What you see in the table are the surface energy, mean nearest-neighbour distance and band gap of 11 films that contain oxygen, calculated with PBE using the unnamed code.

```
crystal         crystal structure    film  surface energy (J/m²)  mean nearest-neighbour distance (Å)  band gap (eV)
CO2(001)                 P4_12_12   7.1 Å                   -0.7                                 1.32          5.457
Al2O3(001)                   C2/m  22.0 Å                    1.4                                 1.79          2.860
LuVO4(110)               I4_1/amd   7.5 Å                    0.7                                 1.81          2.607
KBrO3(11-20)                  R3m  15.1 Å                    0.1                                 1.91          4.172
Sc2O3(0001)                  R-3c   4.8 Å                    1.4                                 1.96          2.403
CaSb2O6(11-20)              P-31m   5.3 Å                    1.0                                 1.97          2.127
Ag2O3(010)                   Fdd2   6.5 Å                    1.0                                 1.98          0.147
SrNb2PbO6(100)              I-42m   5.7 Å                    0.8                                 2.03          0.000
Ba2YCu3O6(101)             P4/mmm  11.1 Å                    0.8                                 2.03          0.000
Ag2O(10-10)             CdI2 type  11.1 Å                    0.7                                 2.25          0.000
Ca4P2O(100)                I4/mmm  11.3 Å                    0.9                                 2.52          0.226
```

Knowing the surface energy of a crystal here doesn't let you guess its band gap. There is no clear pattern between them.